# Volume per atom, density and formation energy of crystals that contain selenium

Table below has 7 crystals that contain selenium. Columns: volume per atom, density and formation energy. All values calculated with SevenNet-0 in SevenNet 0.13.0.

| crystal | volume per atom (Å³) | density (g/cm³) | formation energy (eV/atom) |
|---|---|---|---|
| MgHgSe2 (R3m) | 28.9 | 5.507 | −0.71 |
| Zn3BeSe4 (P3m1) | 22.1 | 4.883 | −0.71 |
| Cd6SeS5 (P3m1) | 26.9 | 4.709 | −0.63 |
| Rb2PbSeSO6 (R-3m) | 19.2 | 4.607 | −1.45 |
| Zn5Se2S3 (R3m) | 21.6 | 4.473 | −0.76 |
| K2InTlSe2O2 (Pmm2) | 27.7 | 4.407 | −0.94 |
| CaH2Se3CCl (C2/m) | 21.1 | 3.209 | −0.53 |

Formation energy runs from −1.45 eV/atom for Rb2PbSeSO6 up to −0.53 eV/atom for CaH2Se3CCl. In this table, formation energy does not track volume per atom in any visible way.